The table below gives the density of states near the Fermi level, change in volume per atom and distance to the site's neighbours for 12 point defects in crystals that contain germanium. All values were obtained from PBE calculations carried out in CP2K.

| crystal | crystal structure | defect | DOS within 0.4 eV of the Fermi level (states/eV per atom) | change in volume (%) | mean distance to neighbours (Å) |
|---|---|---|---|---|---|
| ZnGeAsP | R3m | 25% Al | 0.2 | 0.981 | 2.451 |
| Ge | diamond | N-doped, cell of 32 atoms | 0.1 | -3.033 | 2.160 |
| HfTiSi2Ge2 | F222 | 25% W | 0.3 | -2.385 | 2.755 |
| Ti2V2Si7Ge | C2 | 14.3% Cu | 0.5 | 1.026 | 2.632 |
| NaAlGe | P4/nmm | 25% Hf | 0.4 | -6.403 | 3.235 |
| Ge3C | P-4m2 | 16.7% Ga | 0.1 | -0.112 | 2.114 |
| Hf3Ge2 | P4/mbm | Sn-doped, cell of 30 atoms | 0.6 | 1.608 | 2.887 |
| Si4GeSn3 | P2 | 25% Bi | 0.2 | 11.391 | 2.831 |
| HfGe2 | Cmcm | 12.5% Bi | 0.4 | 7.662 | 2.898 |
| Ge4Sn | Imm2 | 6.25% As | 0.1 | 1.376 | 2.564 |
| Si3GeSnC3 | P3m1 | 8.33% N | 0.2 | 0.295 | 2.040 |
| Si7Ge3C4 | Imm2 | 25% N | 0.2 | 2.192 | 2.099 |

The largest distance to the site's neighbours in the table belongs to NaAlGe with 25% Hf (3.235 Å) and the smallest distance to the site's neighbours to Si3GeSnC3 with 8.33% N (2.040 Å). A larger distance to the site's neighbours is, for most of the crystals, accompanied by a higher density of states near the Fermi level. Comparing Ge4Sn with 6.25% As and Si3GeSnC3 with 8.33% N shows a deviation from this behaviour, since Ge4Sn with 6.25% As combines a larger distance to the site's neighbours (2.564 Å against 2.040 Å) with a density of states near the Fermi level that is lower (0.1 states/eV per atom against 0.2 states/eV per atom). The 3 crystals that contain carbon have a mean distance to the site's neighbours of 2.084 Å, compared with 2.713 Å for the remaining crystals.